**The electronic permittivity and band gap of crystals of three elements**

Using VASP with PBEsol, the electronic permittivity and band gap were computed for 16 crystals of three elements. The table below summarises the results. Prior to these calculations, PBE had been used to relax the crystal structures. The mean atomic mass did not come from the calculations. It was obtained directly from the formula of each crystal.

| crystal | structure | mean atomic mass (u) | electronic relative permittivity | band gap (eV) |
|---|---|---|---|---|
| K2SiF6 | Fm-3m | 24 | 1.86 | 7.108 |
| RbMgF3 | cubic perovskite | 33 | 2.20 | 6.728 |
| Sr3CdF8 | Pm-3m | 44 | 2.39 | 4.610 |
| K2NaCl3 | P-3m1 | 35 | 2.40 | 4.813 |
| Cs2BrCl | R-3m | 95 | 2.47 | 4.311 |
| CsCdF3 | cubic perovskite | 60 | 2.64 | 3.077 |
| Cs2ZrCl6 | Fm-3m | 63 | 2.79 | 3.651 |
| SrPbCl4 | R-3m | 73 | 3.75 | 4.006 |
| Al2BN3 | P3m1 | 18 | 4.86 | 2.960 |
| ZrGeO4 | Pc | 38 | 5.02 | 3.366 |
| Tl3I2Br | P-6m2 | 158 | 5.23 | 1.891 |
| Na3TaSe4 | I-43m | 71 | 5.71 | 1.588 |
| Si2GeN4 | Imma | 26 | 5.87 | 1.765 |
| ScAlN2 | P3m1 | 25 | 5.94 | 3.103 |
| YAl2N3 | P3m1 | 31 | 6.18 | 2.040 |
| SiSnC2 | P6_3mc | 43 | 8.46 | 1.029 |

Of the crystals in the table, SiSnC2 had the highest electronic permittivity, at 8.46, and K2SiF6 the lowest, at 1.86. The table showed a tendency for the electronic permittivity to be lower in crystals where the band gap was larger. This tendency did not hold for ScAlN2 and Tl3I2Br. Although ScAlN2 had the larger band gap (3.103 eV against 1.891 eV), its electronic permittivity of 5.94 was higher than the 5.23 of Tl3I2Br. For the 4 crystals in the table that contain fluorine, the electronic permittivity averaged 2.27. The remaining crystals averaged 4.89.

With PBEsol, band gaps generally come out smaller than those found by measurement.